Density and formation energy of crystals of space group Cmmm

In the table, 15 crystals of space group Cmmm are given with their density and formation energy, which were obtained from PBEsol calculations in VASP 6.6.1. No calculation is needed for the mean atomic mass, which is given by the formula.

| crystal | mean atomic mass (u) | density (g/cm³) | formation energy (eV/atom) |
|---|---|---|---|
| BaSrZr2O6 | 50.3 | 5.837 | -3.38 |
| Hf3NbO8 | 63.0 | 10.023 | -3.31 |
| TiSO | 32.0 | 3.802 | -2.11 |
| CrNiF4 | 31.1 | 4.511 | -1.91 |
| NbGe3O8 | 36.6 | 6.375 | -1.56 |
| ZrHfN | 94.6 | 10.210 | -1.40 |
| ZrHf3Se8 | 104.9 | 7.789 | -0.99 |
| RuPbO4 | 62.0 | 8.265 | -0.95 |
| CsSbI4 | 127.0 | 3.998 | -0.87 |
| Al4CoNiIr2 | 76.2 | 10.147 | -0.79 |
| Nb2W2CN3 | 75.9 | 12.147 | -0.53 |
| SrPd4Pt | 118.1 | 10.842 | -0.39 |
| LiAu2 | 133.6 | 13.081 | -0.30 |
| Hg6Te5Se | 160.0 | 10.043 | -0.07 |
| Fe2Ni9Pt | 69.6 | 10.527 | -0.06 |

- Of all crystals in the table, BaSrZr2O6 has the lowest formation energy (-3.38 eV/atom) and Fe2Ni9Pt the highest (-0.06 eV/atom).
- A tendency can be seen for the formation energy to be higher in crystals whose mean atomic mass is higher.
- An exception is found for CsSbI4 and Fe2Ni9Pt: the mean atomic mass of CsSbI4 is higher (127.0 u against 69.6 u), yet its formation energy is lower (-0.87 eV/atom against -0.06 eV/atom).
- Hf3NbO8 and RuPbO4 are almost alike in mean atomic mass (63.0 u, 62.0 u) but clearly apart in formation energy (-3.31 eV/atom, -0.95 eV/atom).

Calculations like these leave open whether all listed crystals can be made, since some of them exist only on paper.